Minimum direct gap and effective electron mass of selected crystals of three elements

Using VASP at the BLYP level, the minimum direct gap and effective electron mass were obtained for 9 crystals of three elements. They are listed below. Before these calculations, the structures were relaxed with PBEsol. The mean atomic mass is fixed by the formula and is not an output of the calculations.

```
crystal          mean atomic mass (u)  minimum direct gap (eV)  electron mass (mₑ)
Si3CO8 (P3m1)                      19                    5.113               0.609
ZrSi3O8 (P3m1)                     25                    4.556               0.707
Si3SnO8 (P3m1)                     28                    3.165               0.800
Al5AsP4 (R3m)                      33                    2.441               0.346
Cs2SiF6 (Fm-3m)                    45                    7.370               0.510
Cs2GeF6 (Fm-3m)                    50                    6.397               0.647
Ga5AsP4 (R3m)                      55                    1.293               0.101
Cs2SnF6 (Fm-3m)                    55                    5.829               0.732
ZrHf3O8 (P-4m2)                    63                    4.402               0.979
```

- Of all the entries, ZrHf3O8 has the largest effective electron mass, at 0.979 mₑ. The smallest is that of Ga5AsP4, at 0.101 mₑ.
- No consistent trend connects the minimum direct gap with the effective electron mass in the table.
- Averaged over the 4 crystals that contain oxygen, the effective electron mass is 0.774 mₑ, against 0.467 mₑ for the rest.
- Along Cs2SiF6 0.510 mₑ, Cs2GeF6 0.647 mₑ, Cs2SnF6 0.732 mₑ, where one element moves down its group, the effective electron mass rises throughout.